A look at Fermi velocities in crystals of two elements

None of the values below were measured. The Fermi velocities of these 7 crystals of two elements were calculated with WC in Elk. The structures themselves come from an earlier relaxation with r2SCAN. No calculation was needed for the mean atomic mass, which the formula determines.

| crystal | mean atomic mass (u) | mean Fermi velocity (×10⁵ m/s) |
|---|---|---|
| BP (WC type) | 20.89 | 14.441 |
| Mn2Al (I4/mmm) | 45.62 | 2.132 |
| ZrSi (Cmmm) | 59.65 | 4.352 |
| InP (WC type) | 72.90 | 8.579 |
| MgTe2 (R-3m) | 93.17 | 3.311 |
| ZrTe (WC type) | 109.41 | 2.805 |
| AgPt (R-3m) | 151.48 | 8.344 |

Whatever connection there may be between mean atomic mass and Fermi velocity, it does not show up in these numbers. Looking at Fermi velocity alone, BP leads with 14.441 ×10⁵ m/s, and Mn2Al trails with 2.132 ×10⁵ m/s.